# Point defects in crystals that contain molybdenum: outward shift of the neighbours, defect formation energy and maximum shift of a host atom

Using the unnamed code with rVV10, we calculated the outward shift of the neighbours, defect formation energy and maximum shift of a host atom for 12 point defects in crystals that contain molybdenum. The table shows what came out.

```
crystal	crystal structure	defect	mean outward shift of neighbours (Å)	defect formation energy (eV)	max. shift of a host atom (Å)
NbMoS4	P-6m2	Nb-on-Mo antisite, cell of 24 atoms	0.0	-0.662	0.03
WMo3S8	P-6m2	W-on-Mo antisite (site 1 of 2), cell of 48 atoms	0.0	0.187	0.01
Mo2Te3S	P3m1	Te vacancy (site 1 of 3), cell of 23 atoms	-0.1	2.213	0.14
WMo3Te7S	Cm	Te vacancy (site 3 of 7), cell of 23 atoms	-0.1	2.852	0.15
TaMoTeSe3	P3m1	Se vacancy (site 2 of 3), cell of 23 atoms	0.0	3.052	0.04
MoTe2	R3m	Mo vacancy, cell of 35 atoms	-0.1	3.068	0.30
Mo2TeS3	P3m1	S vacancy (site 1 of 3), cell of 23 atoms	0.0	3.224	0.04
MoTeS	Cm	S vacancy (site 3 of 3), cell of 26 atoms	0.0	3.370	0.08
ReMo3Te8	Pmm2	Mo-on-Te antisite (site 4 of 4), cell of 24 atoms	-0.2	3.894	0.23
Mo2TeSeS2	P3m1	Se-on-Mo antisite (next to 3 S and 3 Te), cell of 24 atoms	0.2	4.126	0.23
TaWMo2S8	Pmm2	W-on-S antisite (next to 1 Mo and 2 W), cell of 24 atoms	-0.2	5.024	0.30
WMoS4	P-3m1	W vacancy, cell of 35 atoms	0.0	5.153	0.33
```

As a rule of thumb for this table, the maximum shift of a host atom is larger in crystals whose defect formation energy is higher. Not every pair fits. The S vacancy in Mo2TeS3 has a defect formation energy of 3.224 eV and the Te vacancy in WMo3Te7S one of 2.852 eV, so the defect formation energy of the S vacancy in Mo2TeS3 is higher, but the maximum shift of a host atom of the S vacancy in Mo2TeS3 is smaller: 0.04 Å, compared with 0.15 Å for the Te vacancy in WMo3Te7S. The W vacancy in WMoS4 has the largest maximum shift of a host atom here, 0.33 Å, while the W-on-Mo antisite in WMo3S8 has the smallest maximum shift of a host atom, 0.01 Å. With defect formation energies of 3.052 eV and 3.068 eV, the Se vacancy in TaMoTeSe3 and the Mo vacancy in MoTe2 are nearly alike in this respect, yet the maximum shift of a host atom of the Se vacancy in TaMoTeSe3 is 0.04 Å and that of the Mo vacancy in MoTe2 is 0.30 Å.